## Distance to the site's neighbours and change in volume per atom of point defects in crystals that contain platinum

UPET was used to calculate distance to the site's neighbours and change in volume per atom at the PET-OMAD-S level for 10 point defects in crystals that contain platinum, and the table reports the values obtained.

```
crystal,crystal structure,defect,mean distance to neighbours (Å),change in volume (%)
Pt4Si3Ge,P2_1/m,6.25% Ag,2.7255,0.6
In2Pt,antifluorite,"Al-doped, cell of 24 atoms",2.6371,-1.2
Zn3Al2Pt3,Pm,"Si-doped, cell of 32 atoms",2.7151,-0.1
AlPt3,P4/mbm,12.5% Zn,2.7085,-0.1
Pt3Ru2,R-3m,"Ag-doped, cell of 35 atoms",2.7769,0.2
Pd2Pt2Si3Ge,Pm,12.5% Au,2.7174,0.8
CoPtSi4,R-3m,25% Ga,2.5344,1.2
AlPtMo6,Pm-3,"Zn-doped, cell of 32 atoms",2.7434,-0.2
ZrTi2PtSi4,Pm,"Ge-doped, cell of 32 atoms",2.6756,0.6
Al4CuPt3,R3,12.5% Sn,2.7154,3.9
```

The largest value of distance to the site's neighbours is found for Ag-doped Pt3Ru2, the smallest for CoPtSi4 with 25% Ga. The two values are 2.7769 Å and 2.5344 Å. No clear relation between change in volume per atom and distance to the site's neighbours is seen in this table.